### Computed volumes per atom for a set of crystals that contain oxygen

Below we give the volumes per atom for 10 crystals that contain oxygen, as calculated with LDA in VASP. We obtain the mean atomic mass from the chemical formula, not from the calculations.

| crystal | volume per atom (Å³) | mean atomic mass (u) |
|---|---|---|
| ZnAl2O4 (spinel) | 9.2 | 26 |
| Si16O (P1) | 18.8 | 27 |
| As2O3 (Fd-3m) | 14.6 | 40 |
| Cu2O (Pn-3m) | 12.2 | 48 |
| CsO2 (Cmmm) | 17.9 | 55 |
| KInW2O6 (Fm-3m) | 12.0 | 62 |
| SrIrO3 (cubic perovskite) | 12.1 | 66 |
| CsMgBiO3 (R3m) | 21.5 | 69 |
| WO2 (P4_2/mnm) | 10.8 | 72 |
| IrO2 (rutile) | 10.4 | 75 |

The mean atomic mass and the volume per atom show no clear relation in this table. The largest volume per atom belongs to CsMgBiO3 (21.5 Å³) and the smallest volume per atom to ZnAl2O4 (9.2 Å³).